This table holds calculated bulk modulus and mean nearest-neighbour distance for 11 crystals with the rock-salt structure. The calculations were done in VASP 6.6.1 at the PBEsol level. The mean atomic mass in the table is not a result of the calculations. It follows directly from the formula.

| crystal | bulk modulus (GPa) | mean nearest-neighbour distance (Å) | mean atomic mass (u) |
|---|---|---|---|
| TiO | 249 | 2.1143 | 32 |
| FeO | 211 | 2.1244 | 36 |
| PdO | 205 | 2.2285 | 61 |
| HoN | 176 | 2.4066 | 89 |
| PtSe | 155 | 2.6052 | 137 |
| CuH | 154 | 1.9139 | 32 |
| LaO | 141 | 2.5459 | 77 |
| TiAs | 128 | 2.5629 | 61 |
| PdTe | 114 | 2.7531 | 117 |
| CuCl | 75 | 2.5023 | 49 |
| BeTe | 73 | 2.6530 | 68 |

In most cases, the crystals with a higher mean atomic mass are also those with a larger mean nearest-neighbour distance. Compare HoN with TiAs. The mean atomic mass of HoN is higher (89 u against 61 u), while its mean nearest-neighbour distance is smaller (2.4066 Å against 2.5629 Å), contrary to the tendency. No crystal in the table exceeds the mean nearest-neighbour distance of PdTe, which is 2.7531 Å, and none falls below that of CuH, which is 1.9139 Å.